### Table of gap between filled and empty levels, maximum atomic spin moment and defect formation energy for point defects in crystals that contain oxygen

In the table, 6 point defects in crystals that contain oxygen are given with their gap between filled and empty levels, maximum atomic spin moment and defect formation energy, which were obtained from PBE calculations in ABINIT.

| crystal | crystal structure | defect | gap between filled and empty levels (eV) | max. spin moment of an atom (μB) | defect formation energy (eV) |
|---|---|---|---|---|---|
| MgH4Cl2O2 | C2/m | H vacancy, cell of 35 atoms | 1.35 | 0.640 | 3.1 |
| LiTaO3 | R3c | Ta-on-Li antisite, cell of 40 atoms | 0.18 | 0.500 | 4.1 |
| TiSiO4 | I-4 | Li interstitial, cell of 25 atoms | 0.02 | 0.649 | 0.0 |
| HfO2 | P2_1/c | Hf vacancy, cell of 23 atoms | 0.00 | 0.653 | 16.3 |
| Mg4SnPbO8 | F-43m | Mg vacancy, cell of 27 atoms | 0.00 | 0.421 | 8.9 |
| MgZnSn2O6 | R3 | Sn vacancy (site 2 of 2), cell of 39 atoms | 0.00 | 0.441 | 9.6 |

When the crystals are compared by defect formation energy, those with the higher values are mostly found to have a smaller gap between filled and empty levels. An exception is found for the H vacancy in MgH4Cl2O2 and the Li interstitial in TiSiO4: the defect formation energy of the H vacancy in MgH4Cl2O2 is higher (3.1 eV against 0.0 eV), yet its gap between filled and empty levels is larger (1.35 eV against 0.02 eV). The highest defect formation energy in the table is found for the Hf vacancy in HfO2 (16.3 eV), the lowest for the Li interstitial in TiSiO4 (0.0 eV).